Crystals of three elements: maximum zone-centre phonon frequency without LO shift, minimum optical phonon frequency and mean nearest-neighbour distance

The table lists the maximum zone-centre phonon frequency without LO shift, minimum optical phonon frequency and mean nearest-neighbour distance of 12 crystals of three elements, calculated with HSE06+D3 in VASP.

| crystal | structure | max. phonon at Γ, no LO shift (cm⁻¹) | min. optical phonon at Γ (cm⁻¹) | mean nearest-neighbour distance (Å) |
|---|---|---|---|---|
| CuCN | P6mm | 2339.57 | 198.99 | 1.3781 |
| SeCO | R3m | 2067.10 | 76.73 | 1.3397 |
| Mg2Al2Se5 | P-3m1 | 486.47 | 34.88 | 2.4510 |
| MgAl2Se4 | R-3m | 485.81 | 39.08 | 2.3867 |
| Ca2Al2Se5 | P-3m1 | 477.28 | 35.13 | 2.5261 |
| Al2Cd2Se5 | P-3m1 | 472.67 | 32.09 | 2.4894 |
| Al2TeSe | P-6m2 | 457.37 | 13.41 | 2.5415 |
| MgSc2Se4 | R-3m | 370.33 | 21.12 | 2.5412 |
| MgGa2Se4 | R-3m | 333.97 | 33.34 | 2.4067 |
| ZrCu2Cl6 | R-3 | 326.59 | 49.48 | 2.2803 |
| Cu2SnCl6 | R-3 | 303.23 | 59.49 | 2.2789 |
| Ga2TeSe | P-6m2 | 299.94 | 15.57 | 2.5062 |

- Al2TeSe has the largest mean nearest-neighbour distance in the table, 2.5415 Å, and SeCO the smallest mean nearest-neighbour distance, 1.3397 Å.
- In most cases, a crystal with a larger mean nearest-neighbour distance has a lower minimum optical phonon frequency.
- One exception is Ca2Al2Se5 compared with Al2Cd2Se5: a larger mean nearest-neighbour distance (2.5261 Å against 2.4894 Å), but a higher minimum optical phonon frequency (35.13 cm⁻¹ against 32.09 cm⁻¹).